**Crystals of space group P4/mmm: density and minimum optical phonon frequency**

Calculated density and minimum optical phonon frequency for 8 crystals of space group P4/mmm. Method: SevenNet-l3i5. Code: SevenNet.

```
crystal	density (g/cm³)	min. optical phonon at Γ (cm⁻¹)
CsTi2InO6	5.8	-223
Ba2NbInO6	6.4	-221
Ca2TiSnO6	4.5	-171
Ca2ZnCdSe4	4.9	-124
K2TaNbS6	3.9	-94
InAgSe	5.5	-36
Ba2TaAlO6	7.2	92
ZrVB2	5.4	108
```

ZrVB2 has the highest minimum optical phonon frequency in the table, 108 cm⁻¹. CsTi2InO6 has the lowest, -223 cm⁻¹. Checked density against minimum optical phonon frequency. No clear relation in this set. Split the table. The 3 crystals that contain indium have a mean minimum optical phonon frequency of -160 cm⁻¹. The remaining ones have -38 cm⁻¹. Negative values in the phonon table are imaginary frequencies. The structure is not stable in this form.